# Worked example: substitution energy and change in volume per atom of point defects in crystals that contain zinc

The following table collects the substitution energy and change in volume per atom for 13 point defects in crystals that contain zinc. Every entry comes from a calculation with SevenNet-0 in SevenNet 0.13.0.

| crystal | crystal structure | defect | substitution energy (eV) | change in volume (%) |
|---|---|---|---|---|
| MgZnCdO3 | P3m1 | P-doped, cell of 24 atoms | 3.703 | 4.2 |
| ZnO | wurtzite | Nb-doped, cell of 36 atoms | 1.072 | 2.2 |
| ZnCuO2 | P3m1 | P-doped, cell of 36 atoms | 1.644 | 1.7 |
| ZnSiN2 | Pna2_1 | Ag-doped, cell of 32 atoms | 2.902 | 1.6 |
| InGaZnO4 | R3m | Cd-doped, cell of 49 atoms | 1.005 | 1.3 |
| La2MgZn3Al4 | P-4m2 | Hg-doped, cell of 30 atoms | 0.312 | 1.2 |
| Zn2Al3GaO8 | R-3m | N-doped, cell of 28 atoms | 5.034 | 0.9 |
| ZnS | wurtzite | Se-doped, cell of 36 atoms | 0.249 | 0.9 |
| Zn6SeS5 | P3m1 | As-doped, cell of 48 atoms | 1.942 | 0.8 |
| Zn3SeS2 | R3 | Al-doped, cell of 24 atoms | −0.216 | 0.5 |
| ZnCdSi2P4 | I-4 | Hg-doped, cell of 40 atoms | 0.524 | 0.0 |
| Zn3CdHg4Te8 | R3m | Au-doped, cell of 48 atoms | −0.007 | −0.7 |
| Cu2ZnSnS4 | I-4 | Be-doped, cell of 32 atoms | −0.447 | −2.2 |

Comparing the columns, crystals with a larger change in volume per atom mostly have a higher substitution energy as well. An exception appears with Nb-doped ZnO and N-doped Zn2Al3GaO8. Although Nb-doped ZnO has the larger change in volume per atom (2.2 % against 0.9 %), its substitution energy of 1.072 eV is lower than the 5.034 eV of N-doped Zn2Al3GaO8. A further exception is found with Cd-doped InGaZnO4 and As-doped Zn6SeS5. Of the two, Cd-doped InGaZnO4 has the larger change in volume per atom, 1.3 % compared with 0.8 % for As-doped Zn6SeS5, but its substitution energy is lower, at 1.005 eV against 1.942 eV. Of all the crystals listed, N-doped Zn2Al3GaO8 has the highest substitution energy, 5.034 eV, while Be-doped Cu2ZnSnS4 has the lowest, −0.447 eV.